The table lists formation energy and band gap for 8 crystals that contain hafnium, calculated with HSE06 in VASP. Atomic masses were taken from the formulas. They are not calculation output.

```
crystal             formation energy (eV/atom)  mean atomic mass (u)  band gap (eV)
Hf3Si3N8 (C2)                          −1.3343                  52.3            2.9
Hf2CN4 (P-3m1)                         −1.2583                  60.7            3.5
CaHf2PbO6 (Imm2)                       −3.0888                  70.0            4.5
HfCdO3 (R-3)                           −2.6720                  67.8            4.6
SrHf2PbO6 (Imm2)                       −3.1045                  74.8            4.7
Ba3Zr2HfO9 (P-3m1)                     −3.5043                  61.1            4.8
BaHf2PbO6 (Imm2)                       −3.1081                  79.8            4.9
Sr2ZrHfO6 (I4/m)                       −3.5043                  54.1            5.4
```

At the top of the band gap range is Sr2ZrHfO6 with 5.4 eV. At the bottom is Hf3Si3N8 with 2.9 eV. The table shows band gap falling as formation energy rises. Crystals with a higher formation energy mostly have a smaller band gap. Hf2CN4 and Hf3Si3N8 break the pattern. Formation energy: −1.2583 eV/atom for Hf2CN4, −1.3343 eV/atom for Hf3Si3N8. Band gap: 3.5 eV for Hf2CN4, 2.9 eV for Hf3Si3N8, so the band gap of Hf2CN4 is larger. In the series CaHf2PbO6 4.5 eV, SrHf2PbO6 4.7 eV, BaHf2PbO6 4.9 eV, each step down the group gives a higher value of band gap.